For 10 crystals that contain nitrogen we compute the band gaps with r2SCAN-L in VASP. The table gives the values. We take the crystal structures as relaxed with r2SCAN+rVV10 and do not relax them again. Unlike the other columns, the mean atomic mass results from the formula alone.

| crystal | structure | band gap (eV) | mean atomic mass (u) |
|---|---|---|---|
| BN | R3m | 4.3 | 12.41 |
| BN | Fmm2 | 3.6 | 12.41 |
| B4PN3 | Imm2 | 1.7 | 14.53 |
| B2PN | Amm2 | 0.7 | 16.65 |
| B4P3N | Imm2 | 0.6 | 18.77 |
| Al3GaSbN3 | P3m1 | 0.0 | 39.31 |
| ZnSi4PbN2 | P-6m2 | 0.0 | 51.62 |
| Ti4ZnPbN2 | P-6m2 | 0.0 | 61.51 |
| ZnGe4PbN2 | P-6m2 | 0.0 | 73.89 |
| ZnSn4PbN2 | P-6m2 | 0.0 | 96.93 |

The 5 crystals that contain boron have a mean band gap of 2.2 eV, and the others have one of 0.0 eV. The table shows a tendency for the band gap to decrease as the mean atomic mass increases.